Lattice parameter a, minimum direct gap and density of crystals of space group F-43m

For 14 crystals of space group F-43m, we calculate the lattice parameter a, minimum direct gap and density with LDA, running the calculations in VASP 6.6.1, and collect the results in the table below.

| crystal | a (Å) | minimum direct gap (eV) | density (g/cm³) |
|---|---|---|---|
| Sc4GaCuO8 | 8.60 | 0.36 | 4.611 |
| CaMgFeH6 | 6.57 | 1.48 | 2.958 |
| KSrZrNbO6 | 8.10 | 2.26 | 5.088 |
| SrLiZrNbO6 | 8.05 | 2.30 | 4.766 |
| BaNaZrNbO6 | 8.10 | 2.32 | 5.505 |
| CsCaHfNbO6 | 8.11 | 2.43 | 6.739 |
| RbCaHfNbO6 | 8.03 | 2.44 | 6.326 |
| KCaHfNbO6 | 7.99 | 2.45 | 5.816 |
| NaCaHfNbO6 | 7.95 | 2.49 | 5.686 |
| CaLiHfNbO6 | 7.94 | 2.50 | 5.502 |
| SrZrHfPbO6 | 8.18 | 3.18 | 8.017 |
| BaSrZrHfO6 | 8.23 | 3.36 | 7.043 |
| SrCaZrHfO6 | 8.13 | 3.43 | 6.089 |
| BaSrZrSnO6 | 8.19 | 4.47 | 6.411 |

Crystals with a larger minimum direct gap mostly have a higher density as well. The trend does not hold for CaLiHfNbO6 and CsCaHfNbO6. The minimum direct gap of CaLiHfNbO6 (2.50 eV) exceeds that of CsCaHfNbO6 (2.43 eV), while the density of CaLiHfNbO6 (5.502 g/cm³) is lower than the 6.739 g/cm³ of CsCaHfNbO6. The minimum direct gap drops steadily down the group, as the series NaCaHfNbO6 2.49 eV, KCaHfNbO6 2.45 eV, RbCaHfNbO6 2.44 eV, CsCaHfNbO6 2.43 eV shows.